### Summary of calculated effective electron mass and band gap in crystals that contain potassium

Here we summarize WC calculations in FLEUR MaX-R8.1 of the effective electron mass and band gap for 8 crystals that contain potassium. Before these calculations, all structures had been relaxed with PBE. Note that the mean atomic mass comes from the formula alone, not from the calculations.

| crystal | electron mass (mₑ) | mean atomic mass (u) | band gap (eV) |
|---|---|---|---|
| K8Te3Se (Pm-3m) | 0.31 | 64.5 | 1.996 |
| K2LiSb (Cmcm) | 0.15 | 51.7 | 0.778 |
| K8SeO3 (Pm-3m) | 0.36 | 36.6 | 1.384 |
| K2CuSb (Cmcm) | 0.42 | 65.9 | 1.077 |
| K2AgSb (Cmcm) | 0.42 | 77.0 | 1.126 |
| KBH4 (F-43m) | 0.68 | 9.0 | 6.147 |
| KYF4 (R-3m) | 0.56 | 34.0 | 7.151 |
| K4SnS4 (P-43m) | 0.41 | 44.8 | 1.760 |

As a rule, the band gap is smaller where the mean atomic mass is higher, with some exceptions. One exception is K8Te3Se, with a mean atomic mass of 64.5 u and a band gap of 1.996 eV, compared with K8SeO3, with a mean atomic mass of 36.6 u and a band gap of 1.384 eV. Its mean atomic mass is higher, but its band gap is larger. A second exception is K2AgSb against K2LiSb: K2AgSb has the higher mean atomic mass (77.0 u against 51.7 u), yet its band gap of 1.126 eV is larger than the 0.778 eV of K2LiSb. Taking only the 3 crystals that contain antimony, the mean band gap is 0.994 eV. The remaining crystals average 3.688 eV. Of all the crystals listed, KYF4 has the largest band gap (7.151 eV) and K2LiSb the smallest (0.778 eV).